Distance to the site's neighbours and change in volume per atom of point defects in crystals that contain oxygen

The table lists the distance to the site's neighbours and change in volume per atom of 15 point defects in crystals that contain oxygen. The values were calculated with SevenNet-l3i5 in SevenNet 0.13.0.

```
crystal    crystal structure                                         defect  mean distance to neighbours (Å)  change in volume (%)
FeCo2O4                 Imma                                         25% Mn                            1.980                 -4.49
In2O3                   R-3c                                       12.5% Si                            1.871                 -4.47
ZnCdO2                  P3m1                     Al-doped, cell of 48 atoms                            1.813                 -1.73
CuO                 P4_2/mmc                      H-doped, cell of 32 atoms                            1.877                 -0.88
BaSrTi2O6               I4mm                     Fe-doped, cell of 30 atoms                            2.037                 -0.68
AgO                 P4_2/mmc  5% B, −0.8% biaxial strain in the (001) plane                            1.994                 -0.46
GaInO3                   R32                      W-doped, cell of 40 atoms                            2.138                 -0.16
CoNiC2O6                 R-3                     Cu-doped, cell of 40 atoms                            2.130                 -0.02
ScZnInO4                 R3m                      N-doped, cell of 28 atoms                            2.068                  0.16
WO3                ReO3 type                      H-doped, cell of 32 atoms                            2.009                  0.26
Li3BiO4                 P2/c                                        4.17% F                            2.265                  0.69
RuO2                P4_2/mnm                      F-doped, cell of 24 atoms                            2.102                  0.70
Li2ZrTeO6                 R3                     Cu-doped, cell of 40 atoms                            1.996                  0.92
CdSnO3                  C2/m                                        8.33% N                            2.224                  1.03
CsAlO2                 Fd-3m                     Cl-doped, cell of 32 atoms                            2.310                  4.81
```

The table shows a tendency. The larger the distance to the site's neighbours, the larger the change in volume per atom, in most cases. W-doped GaInO3 and Cu-doped Li2ZrTeO6 are an exception. W-doped GaInO3 has the larger distance to the site's neighbours (2.138 Å against 1.996 Å). Yet its change in volume per atom is smaller, at -0.16 % against 0.92 %. FeCo2O4 with 25% Mn and Cu-doped Li2ZrTeO6 have nearly the same distance to the site's neighbours, 1.980 Å and 1.996 Å. Their change in volume per atom differs clearly, at -4.49 % and 0.92 %. The smallest change in volume per atom is found for FeCo2O4 with 25% Mn, with -4.49 %. The largest is found for Cl-doped CsAlO2, with 4.81 %.